**Crystals that contain scandium: mean nearest-neighbour distance, longitudinal speed of sound and elastic constant C12**

The table below lists the mean nearest-neighbour distance, longitudinal speed of sound and elastic constant C12 of 12 crystals that contain scandium. All values were calculated with PET-OMat-S in UPET 0.3.1.

| crystal | structure | mean nearest-neighbour distance (Å) | longitudinal speed of sound (km/s) | C12 (GPa) |
|---|---|---|---|---|
| ScTlSe2 | R-3m | 2.8848 | 3.43 | 22.62 |
| Sc2AgAsSe2 | I-4m2 | 2.6157 | 3.67 | 41.38 |
| Sc2TeSe | R-3m | 2.7769 | 4.62 | 45.93 |
| Y4MgScRh2 | R-3m | 3.0779 | 3.86 | 57.93 |
| ScCo | CsCl type | 2.7027 | 5.72 | 77.71 |
| Sc2Pd2Pb | P4/mbm | 2.8436 | 4.08 | 81.09 |
| Sc2Ga3InN6 | R3 | 2.0097 | 6.61 | 90.17 |
| ScIn2N3 | P3m1 | 2.1468 | 5.90 | 97.88 |
| ScInN2 | I-42d | 2.1325 | 6.06 | 103.79 |
| ScPd7As2 | I4/mmm | 2.5955 | 4.54 | 107.83 |
| Sc5FeN6 | P-3m1 | 2.1957 | 9.09 | 113.02 |
| ScIr2 | cubic Laves | 2.7692 | 4.91 | 162.08 |

The longitudinal speed of sound and the elastic constant C12 tend to go together in this table: a higher longitudinal speed of sound usually comes with a higher elastic constant C12. Compare Sc2Ga3InN6 with ScIr2. Although Sc2Ga3InN6 has the higher longitudinal speed of sound (6.61 km/s versus 4.91 km/s), its elastic constant C12 of 90.17 GPa is lower than the 162.08 GPa of ScIr2. ScCo is a further exception. Its longitudinal speed of sound is higher than that of ScPd7As2 (5.72 km/s against 4.54 km/s), yet its elastic constant C12 is lower than that of ScPd7As2 (77.71 GPa against 107.83 GPa). Although the longitudinal speed of sound of Sc2TeSe (4.62 km/s) is close to that of ScPd7As2 (4.54 km/s), their elastic constants C12 differ clearly, at 45.93 GPa and 107.83 GPa.

Whether all of these crystals can be made is not something these calculations show, and some of them exist only on paper.